**Table of band gaps: crystals with the zinc-blende structure**

For 9 crystals with the zinc-blende structure, the band gaps were calculated with rSCAN using Quantum ESPRESSO, and the table gives the results. All calculations use structures previously relaxed with r2SCAN. The mean atomic mass is not a calculated result but follows from the formula.

\begin{tabular}{lrr}
\hline
crystal & mean atomic mass (u) & band gap (eV) \\
\hline
ZnS & 48.72 & 2.6 \\
SiC & 20.05 & 1.7 \\
RuSi & 64.58 & 0.3 \\
RbO & 50.73 & 0.0 \\
CdS & 72.23 & 1.3 \\
BP & 20.89 & 1.4 \\
AuI & 161.94 & 0.0 \\
PtS & 113.57 & 0.0 \\
YS & 60.48 & 0.0 \\
\hline
\end{tabular}

As the mean atomic mass increases, the band gap mostly decreases. CdS and RbO run against this tendency: CdS has the higher mean atomic mass (72.23 u against 50.73 u), yet its band gap is larger, 1.3 eV against 0.0 eV.